Below are 10 crystals of space group P6_3/mmc, each with its maximum atomic spin moment and formation energy as calculated with PBE in VASP.

| crystal | max. spin moment of an atom (μB) | formation energy (eV/atom) |
|---|---|---|
| Ti2Ni3Si | 0.00 | -0.618 |
| Co3Mo2Si | 0.00 | -0.304 |
| Hf9NiW4 | 0.00 | -0.161 |
| V3Al9Ge | 0.00 | -0.164 |
| Mn3Al9P | 0.61 | -0.263 |
| Mg2Cd3Co2 | 1.54 | 0.102 |
| Zr2Fe3Si | 1.65 | -0.546 |
| Hf2Fe3Ge | 1.66 | -0.480 |
| Hf2FeCo3 | 1.91 | -0.361 |
| MnCoPb | 3.51 | 0.388 |

The formation energy ranges from -0.618 eV/atom for Ti2Ni3Si up to 0.388 eV/atom for MnCoPb. Knowing the formation energy of a crystal in this table tells us little about its maximum atomic spin moment. Mean formation energy: -0.489 eV/atom for the 3 crystals that contain silicon, -0.134 eV/atom for all others.